Density, mean nearest-neighbour distance and maximum atomic spin moment for a set of crystals that contain chromium

PBEsol calculations in VASP 6.6.1 gave the density, mean nearest-neighbour distance and maximum atomic spin moment listed here for 12 crystals that contain chromium. The mean atomic mass follows directly from the formula.

| crystal | structure | density (g/cm³) | mean atomic mass (u) | mean nearest-neighbour distance (Å) | max. spin moment of an atom (μB) |
|---|---|---|---|---|---|
| TiMnCr2O6 | R3 | 5.063 | 30.28 | 1.930 | 4.2 |
| KCrCl3 | cubic perovskite | 2.834 | 39.49 | 2.638 | 3.6 |
| MnCrNi2As2 | P-62m | 8.163 | 62.36 | 2.368 | 2.9 |
| Cr2AlGaO6 | R3 | 5.250 | 29.67 | 1.911 | 2.8 |
| CrPd3 | Cu3Au type | 10.939 | 92.81 | 2.711 | 2.7 |
| Cr3RuAs4 | P2/m | 7.446 | 69.59 | 2.490 | 2.6 |
| CrMoSb4 | P2/m | 7.815 | 105.83 | 2.684 | 2.6 |
| LiCr2O4 | spinel | 4.264 | 24.99 | 1.944 | 2.4 |
| CrNiO3 | R3c | 5.801 | 31.74 | 1.903 | 2.3 |
| CrS2 | Pa-3 | 4.330 | 38.71 | 2.332 | 2.3 |
| CrFeNiCu | P4mm | 8.746 | 57.52 | 2.421 | 2.3 |
| Ta2Nb2CrN5 | P-6m2 | 10.932 | 66.97 | 2.170 | 0.3 |

The density is highest for CrPd3, at 10.939 g/cm³, and lowest for KCrCl3, at 2.834 g/cm³. Crystals with a higher mean atomic mass mostly have a higher density as well.

KCrCl3 goes against this: its mean atomic mass is higher than that of Cr2AlGaO6 (39.49 u against 29.67 u), yet its density is lower (2.834 g/cm³ against 5.250 g/cm³). KCrCl3 has heavier atoms than Cr2AlGaO6, yet is less dense. The reason is the room they take up, 23.135 Å³ per atom against 9.385 Å³. Averaged over the 4 crystals that contain oxygen, the density is 5.095 g/cm³, against 7.651 g/cm³ for the remainder.